## Films with (001) faces: electron affinity, ionisation energy and band gap

The table lists 11 films with (001) faces with their electron affinity, ionisation energy and band gap, calculated with RPBE in SIESTA 5.4.2. Relaxation of the structures had been done with PBEsol in advance.

| crystal | crystal structure | film | electron affinity (eV) | ionisation energy (eV) | band gap (eV) |
|---|---|---|---|---|---|
| ZrHfO4(001) | P2/c | 5.3 Å | 1.634 | 5.4 | 3.763 |
| HfO2(001) | rutile | 6.4 Å | 1.709 | 6.1 | 4.358 |
| Mg4ZnO5(001) | Immm | 14.9 Å | 2.104 | 4.1 | 2.011 |
| LiAlO2(001) | P4_12_12 | 4.7 Å | 2.342 | 6.0 | 3.628 |
| YNbO4(001) | P2/c | 5.3 Å | 2.721 | 6.9 | 4.131 |
| ZrO2(001) | P2_1/c | 10.4 Å | 3.005 | 6.6 | 3.600 |
| Ta3N5(001) | Cmcm | 15.4 Å | 3.091 | 4.3 | 1.205 |
| Si3Ge2(001) | C2/m | 10.6 Å, H-capped | 3.437 | 4.8 | 1.331 |
| Al4SiO8(001) | C2/m | 14.8 Å | 3.731 | 6.4 | 2.699 |
| KBrO4(001) | I4_1/a | 9.8 Å | 3.894 | 7.2 | 3.283 |
| GeSnO4(001) | P2_1/c | 7.4 Å | 6.147 | 7.1 | 0.928 |

GeSnO4(001) has the largest electron affinity (6.147 eV) and ZrHfO4(001) the smallest electron affinity (1.634 eV). Where the electron affinity is larger, the band gap is mostly smaller. Against the tendency, the band gap of ZrO2(001) is larger than that of Mg4ZnO5(001) (3.600 eV against 2.011 eV), although ZrO2(001) has the larger electron affinity (3.005 eV against 2.104 eV).